# Mean nearest-neighbour distance and band gap computed for a set of films with (010) faces that contain selenium

Below are calculated mean nearest-neighbour distance and band gap for 8 films with (010) faces that contain selenium. The method throughout is LDA, and the code is CP2K 2026.2.

\begin{tabular}{lrrrr}
\hline
crystal & crystal structure & film & mean nearest-neighbour distance (Å) & band gap (eV) \\
\hline
Sn3Te2Se(010) & C2/m & 19.7 Å & 2.924 & 0.000 \\
SnPb4Se5(010) & R-3m & 8.6 Å & 2.790 & 0.699 \\
Sc2GeTe3Se(010) & Imm2 & 8.7 Å & 2.668 & 0.212 \\
Ge3TeSeS(010) & Cm & 4.0 Å & 2.509 & 0.954 \\
ZnCdSe2(010) & Pmc2\_1 & 14.4 Å & 2.465 & 1.203 \\
Cu2GeSe3(010) & Imm2 & 11.7 Å & 2.321 & 0.000 \\
Zn3Hg2SeS4(010) & Imm2 & 4.0 Å & 2.287 & 1.550 \\
K3Se2Cl3O7(010) & – & 8 Å, Se at the surface & 1.819 & 2.318 \\
\hline
\end{tabular}

The mean nearest-neighbour distance barely differs between Cu2GeSe3(010) (2.321 Å) and Zn3Hg2SeS4(010) (2.287 Å). The band gap does: 0.000 eV against 1.550 eV. Crystals with a larger mean nearest-neighbour distance tend to have a smaller band gap, though this is a tendency and not a strict rule. Take SnPb4Se5(010) (mean nearest-neighbour distance 2.790 Å, band gap 0.699 eV) and Cu2GeSe3(010) (mean nearest-neighbour distance 2.321 Å, band gap 0.000 eV). The first has the larger mean nearest-neighbour distance, but its band gap is larger, which goes against the trend. If we take only the 3 crystals that contain tellurium, the band gap averages 0.389 eV. Over the remaining crystals it averages 1.154 eV.